Calculated lattice parameter a, minimum optical phonon frequency, lattice parameter b and Young's modulus of crystals of space group Immm

For 9 crystals of space group Immm, the table gives the lattice parameter a, minimum optical phonon frequency, lattice parameter b and Young's modulus as calculated with MEAM in LAMMPS.

| crystal | a (Å) | min. optical phonon at Γ (cm⁻¹) | b (Å) | Young's modulus (GPa) |
|---|---|---|---|---|
| FeCo4 | 2.49 | 92.11 | 3.617 | 206 |
| Co2Ni5 | 2.49 | 100.23 | 3.536 | 234 |
| Co2Ni3 | 2.49 | 138.79 | 3.541 | 232 |
| Co3Cu2 | 2.51 | 107.79 | 3.600 | 157 |
| Ni6Pd | 2.55 | 88.85 | 3.542 | 212 |
| Ni2Pd | 2.62 | 158.05 | 3.627 | 186 |
| Cu4Pt | 2.63 | 81.02 | 3.595 | 132 |
| Ni3Pd2 | 2.63 | 110.38 | 3.570 | 168 |
| Al6Co | 2.83 | 102.63 | 3.811 | 105 |

Where the lattice parameter a is larger, the Young's modulus is mostly lower. The tendency does not hold for Ni2Pd and Co3Cu2: the lattice parameter a of Ni2Pd is larger (2.62 Å against 2.51 Å), but its Young's modulus, 186 GPa, is higher than that of Co3Cu2, 157 GPa. The lattice parameter a hardly separates Ni2Pd from Cu4Pt, at 2.62 Å and 2.63 Å, while the Young's modulus does, at 186 GPa and 132 GPa.